**Point defects in crystals that contain gallium, calculated maximum shift of a host atom, defect formation energy, outward shift of the neighbours and density of states near the Fermi level**

Maximum shift of a host atom, defect formation energy, outward shift of the neighbours and density of states near the Fermi level were calculated for 11 point defects in crystals that contain gallium with PBEsol in the unnamed plane-wave code and are collected below.

```
crystal      crystal structure                                                       defect  max. shift of a host atom (Å)  defect formation energy (eV)  mean outward shift of neighbours (Å)  DOS within 0.4 eV of the Fermi level (states/eV per atom)
GaInP2                    R-3m                           Ga-on-P antisite, cell of 28 atoms                          0.374                          -0.1                                   0.2                                                      0.334
K2Mg3Ga3                   R3m   Mg-on-Ga antisite (next to 4 Ga and 4 K), cell of 32 atoms                          0.076                           0.0                                   0.0                                                      0.305
Ga4In2Sb3P3               Pmm2            In-on-Ga antisite (next to 4 P), cell of 24 atoms                          0.131                           0.2                                   0.1                                                      0.048
AlGaBi2                   P3m1                                 Al vacancy, cell of 35 atoms                          0.451                           0.9                                  -0.4                                                      0.244
Ga3In2Sb5                  R3m            Ga-on-Sb antisite (site 1 of 5), cell of 30 atoms                          0.197                           1.0                                  -0.2                                                      0.183
Ga5Pd                   I4/mcm            Pd-on-Ga antisite (9-fold site), cell of 48 atoms                          0.186                           1.1                                  -0.1                                                      0.291
GaNi7P2                 I4/mmm                  Ni vacancy (10-fold site), cell of 49 atoms                          0.075                           1.1                                   0.0                                                      0.544
GaIn2Sb3                  P3m1                   In vacancy (site 2 of 2), cell of 23 atoms                          0.468                           2.1                                  -0.4                                                      0.348
ThGa                      Pnma                   Th vacancy (site 2 of 2), cell of 31 atoms                          0.084                           2.4                                   0.0                                                      0.908
Ti6Al5Ga                  C2/m                   Al vacancy (site 1 of 3), cell of 35 atoms                          0.025                           2.8                                   0.0                                                      0.894
ThGaRh                   P-62m  Th-on-Rh antisite (next to 3 Ga and 6 Th), cell of 27 atoms                          0.173                           4.3                                   0.1                                                      0.683
```

The highest density of states near the Fermi level belongs to the Th vacancy in ThGa (0.908 states/eV per atom) and the lowest to the In-on-Ga antisite in Ga4In2Sb3P3 (0.048 states/eV per atom). Where the density of states near the Fermi level is higher, the defect formation energy is mostly higher too. Exception: the Ga-on-P antisite in GaInP2 has the higher density of states near the Fermi level (0.334 states/eV per atom vs 0.183 states/eV per atom for the Ga-on-Sb antisite in Ga3In2Sb5), but its defect formation energy is lower (-0.1 eV vs 1.0 eV). Crystals that contain antimony: 3, mean density of states near the Fermi level 0.193 states/eV per atom. All others: mean 0.525 states/eV per atom.

The defects considered carry no charge, and their energies assume atoms exchanged with the pure elements.